**Calculated densities of states near the Fermi level for crystals that contain tin**

Below, the densities of states near the Fermi level are listed for 17 crystals that contain tin. These values were obtained from calculations with vdW-DF-C09 in SIESTA 5.4.2. Before these calculations, the structures were relaxed with PBEsol. No calculation was needed for the mean atomic mass, since it follows from the formula.

| crystal | structure | DOS within 0.2 eV of the Fermi level (states/eV per atom) | mean atomic mass (u) |
|---|---|---|---|
| Ag3Sn | Pmmn | 0.252 | 110.6 |
| CdSnP2 | R3m | 0.132 | 73.3 |
| CoAgAu2Sn4 | P2/m | 0.579 | 129.4 |
| Pd4GeSn | P-6m2 | 0.464 | 102.8 |
| Sc2AgSnN4 | P-6m2 | 0.280 | 46.6 |
| VSnO4 | Cmmm | 0.315 | 38.9 |
| CuAg4PdSn2 | Pm | 0.296 | 104.9 |
| ZnCuSn2O6 | R3 | 0.399 | 46.2 |
| CoSn2 | I4/mcm | 0.500 | 98.8 |
| NiAg2Sn | Pmn2_1 | 0.454 | 98.3 |
| Cu3Ag3Sn2 | Pm | 0.232 | 94.0 |
| Ge3Sn | R3m | 0.055 | 84.1 |
| ZrCuSn2 | P4/nmm | 0.482 | 98.0 |
| Ti2SnC | P6_3/mmc | 0.441 | 56.6 |
| Sr2RuSnO6 | I4/m | 0.486 | 49.1 |
| Ni2AuSn | Cmcm | 0.540 | 108.3 |
| Mn3Ni3Sn2 | Amm2 | 0.900 | 72.3 |

When the crystals are compared by mean atomic mass and by density of states near the Fermi level, no clear connection between the two is found.